### Crystals of three elements and their calculated elastic constant C12, transverse speed of sound, elastic constant C11 and volume per atom

The table below lists 9 crystals of three elements with their elastic constant C12, transverse speed of sound, elastic constant C11 and volume per atom. All of these values come from MACE-MPA-0 calculations run in MACE 0.3.16.

```
crystal	structure	C12 (GPa)	transverse speed of sound (km/s)	C11 (GPa)	volume per atom (Å³)
TiCrC2	R-3m	158.2	5.389	464	8.91
Co2NiPt	R3m	153.6	2.818	377	12.53
YOs4P12	Im-3	109.0	3.711	372	15.55
Y4AlN5	R-3m	125.5	3.926	291	13.50
Al2CuRh2	P3m1	125.7	2.268	204	15.34
CoNiSi	half-Heusler	134.3	1.115	151	13.07
Si7Ge8Sn	F-43m	52.1	2.991	106	22.48
Eu2Al3In	R-3m	17.3	2.716	103	23.38
Hg3Te2Se	P3m1	28.4	1.382	61	35.10
```

The volume per atom spans from 8.91 Å³ for TiCrC2 up to 35.10 Å³ for Hg3Te2Se. Roughly speaking, the crystals with the larger volume per atom are the ones with the lower elastic constant C12, though there are exceptions. Not every pair fits. For Al2CuRh2 the volume per atom is 15.34 Å³ and for Y4AlN5 it is 13.50 Å³, so Al2CuRh2 is ahead there. Its elastic constant C12, however, is higher: 125.7 GPa for Al2CuRh2, 125.5 GPa for Y4AlN5.